## Crystals that contain tin: minimum direct gap and effective hole mass

For 13 crystals that contain tin, the minimum direct gap and effective hole mass listed here were obtained from calculations with GLLB-SC, carried out in GPAW. All structures used here were first relaxed with PBE. The values of mean atomic mass are taken from the formula of each crystal and were not calculated.

| crystal | minimum direct gap (eV) | mean atomic mass (u) | hole mass (mₑ) |
|---|---|---|---|
| CdSnTeSe (Pmm2) | 1.4 | 109 | 0.501 |
| CsSnBr3 (cubic perovskite) | 1.4 | 98 | 0.106 |
| Cs2SnICl5 (I4mm) | 3.3 | 77 | 1.434 |
| BaAg2SnS4 (I222) | 2.0 | 75 | 0.509 |
| PtSn3S8 (R-3m) | 2.0 | 67 | 1.466 |
| SnC (wurtzite) | 1.2 | 65 | 0.221 |
| Li2ZnSnSe4 (I-4) | 2.8 | 64 | 0.507 |
| GeSnS2 (R3m) | 0.6 | 64 | 0.225 |
| TiSn3TeS7 (R3m) | 0.7 | 63 | 0.860 |
| HfSn3O8 (Pmmm) | 3.5 | 55 | 1.721 |
| Si3Ge3SnC (Cm) | 0.5 | 54 | 0.184 |
| Si7GeSn2 (Cm) | 0.9 | 51 | 0.176 |
| Na2SrSnO4 (P-6m2) | 2.5 | 40 | 2.908 |

At the upper end of the range in minimum direct gap stands HfSn3O8, with 3.5 eV. At the lower end stands Si3Ge3SnC, with 0.5 eV. As a rule, the minimum direct gap and the effective hole mass rise together in this table, although individual crystals may depart from this. Compare CsSnBr3 and GeSnS2: the minimum direct gap is larger for CsSnBr3 (1.4 eV against 0.6 eV), whereas the effective hole mass of CsSnBr3 is smaller (0.106 mₑ against 0.225 mₑ). This does not follow the tendency. The mean minimum direct gap is 0.7 eV for the 3 crystals that contain germanium, as against 2.1 eV for the rest of the table.